The table lists the band gap and volume per atom of 9 crystals that contain tellurium, calculated with revPBE in SIESTA 5.4.2. Mean atomic mass comes from the formula, not from the calculations.

```
crystal      structure  band gap (eV)  volume per atom (Å³)  mean atomic mass (u)
ScGeSbTe4        I-4m2            0.0                32.357                 107.1
Cd4TeSeS2           Cm            0.6                29.688                  90.0
Hg3TeSeS          P3m1            0.0                32.216                 140.1
Hg4TeSeS2           Cm            0.0                29.842                 134.1
Hg6TeS5           P3m1            0.0                29.276                 124.3
Cu6TeS5           P3m1            0.0                19.677                  55.8
Mg2Cd2TeSe3         Cm            1.1                31.446                  79.7
Zn3Cd2TeSe4       Imm2            0.5                28.777                  86.4
Mg6TeS5           P3m1            1.4                25.767                  36.1
```

Crystals with a larger volume per atom mostly have a higher mean atomic mass. One exception: Mg2Cd2TeSe3 has a larger volume per atom than Hg6TeS5 (31.446 Å³ against 29.276 Å³), while its mean atomic mass is lower (79.7 u against 124.3 u). The volume per atom ranges from 19.677 Å³ for Cu6TeS5 to 32.357 Å³ for ScGeSbTe4.

With revPBE, calculated band gaps tend to fall short of measured ones.